Given: the defect formation energy and gap between filled and empty levels of 12 zinc interstitials in crystals that contain oxygen, as calculated with PBEsol in Quantum ESPRESSO 7.5.

| crystal | crystal structure | defect | defect formation energy (eV) | gap between filled and empty levels (eV) |
|---|---|---|---|---|
| MgZnO2 | Cm | Zn interstitial, cell of 37 atoms | 4.15 | 0.43 |
| InGaZnO4 | R3m | Zn interstitial, cell of 29 atoms | 3.57 | 0.00 |
| ZnO | wurtzite | Zn interstitial, cell of 37 atoms | 3.41 | 0.00 |
| MgZn2O3 | P3m1 | Zn interstitial, cell of 37 atoms | 3.33 | 0.90 |
| Zn4SiGeO8 | I-4 | Zn interstitial, cell of 29 atoms | 3.28 | 2.31 |
| MgZnSn2O6 | R3 | Zn interstitial, cell of 41 atoms | 3.05 | 0.68 |
| HfZn4SiO8 | I-4 | Zn interstitial, cell of 29 atoms | 2.70 | 1.12 |
| MgZn2CdO4 | Cm | Zn interstitial, cell of 33 atoms | 2.48 | 0.69 |
| ZnBe3SeO3 | Pm | Zn interstitial, cell of 33 atoms | 1.91 | 1.40 |
| MgZn4Cd3O8 | P3m1 | Zn interstitial, cell of 33 atoms | 1.91 | 0.00 |
| Zn3CdO4 | P3m1 | Zn interstitial, cell of 33 atoms | 1.41 | 0.00 |
| MgZnCd2O4 | P3m1 | Zn interstitial, cell of 33 atoms | 0.62 | 0.00 |

The Zn interstitial in MgZn2O3 and the Zn interstitial in Zn4SiGeO8 nearly match in defect formation energy (3.33 eV, 3.28 eV). In gap between filled and empty levels they clearly do not (0.90 eV, 2.31 eV). In this table, defect formation energy and gap between filled and empty levels show no clear relation. The 4 crystals that contain cadmium have a mean gap between filled and empty levels of 0.17 eV, the others one of 0.85 eV.

Defect energies here are for neutral defects, with atoms exchanged with the pure elements.